Listed below are 9 point defects in crystals that contain silicon with their gap between filled and empty levels and maximum atomic spin moment. All values were calculated with HSE06 in the unnamed code. The calculations were done on structures that had previously been relaxed with PBE.

| crystal | crystal structure | defect | gap between filled and empty levels (eV) | max. spin moment of an atom (μB) |
|---|---|---|---|---|
| TiSi2O6 | C2 | N-doped, cell of 36 atoms | 2.48 | 0.549 |
| Ge2SiN4 | Pm | In-doped, cell of 42 atoms | 0.26 | 0.380 |
| MgSiN2 | P3m1 | C-doped, cell of 36 atoms | 0.00 | 0.370 |
| Mg2SiO4 | spinel | Mg-on-Si antisite, cell of 56 atoms | 0.00 | 0.276 |
| Si2GeO6 | C2 | Ga-doped, cell of 36 atoms | 0.31 | 0.244 |
| Sc2Si2O7 | C2/m | Sn-doped, cell of 55 atoms | 1.37 | 0.194 |
| LuScSi2O7 | C2 | Cd-doped, cell of 44 atoms | 0.11 | 0.190 |
| SiGeSn2O8 | Cmm2 | Bi-doped, cell of 48 atoms | 0.42 | 0.143 |
| LiSiNO | Pca2_1 | Cd-doped, cell of 32 atoms | 0.62 | 0.101 |

Within this table, the gap between filled and empty levels gives no clear indication of the maximum atomic spin moment. The maximum atomic spin moment is largest for N-doped TiSi2O6 (0.549 μB) and smallest for Cd-doped LiSiNO (0.101 μB).